Exercise: comparing density and volume per atom across crystals that contain zirconium

Let us work through a set of 11 crystals that contain zirconium. Their density and volume per atom were calculated with UPET at the PET-OMAD-S level and are listed below. Unlike the other columns, the mean atomic mass was not calculated with the method above but worked out from the formula.

```
crystal     structure  mean atomic mass (u)  density (g/cm³)  volume per atom (Å³)
ZrAs        rock salt                    83            6.993                 19.73
ZrTi          WC type                    70            5.885                 19.62
ZrTi2           P-6m2                    62            5.661                 18.28
Zr2TaNbSi4       P2/m                    71            6.683                 17.66
ZrSi             Cmmm                    60            5.677                 17.45
ZrTaC2          P-4m2                    74            8.277                 14.85
ZrCo2Si6        P-3m1                    42            4.858                 14.34
ZrSnO4           Cmmm                    46            6.075                 12.48
Zr2Hf2C3N      I4/mmm                    74            9.991                 12.25
Zr5TiN6         P-6m2                    49            7.179                 11.33
ZrTa7C8          P2/m                    91           13.570                 11.12
```

There is a clear tendency here: where the mean atomic mass is higher, the density is usually higher too. An exception appears with ZrTi and Zr5TiN6. Although ZrTi has the higher mean atomic mass (70 u against 49 u), its density of 5.885 g/cm³ is lower than the 7.179 g/cm³ of Zr5TiN6. With a volume per atom of 19.62 Å³ against 11.33 Å³ for Zr5TiN6, the roomier structure of ZrTi makes it the less dense crystal, even though its atoms are heavier.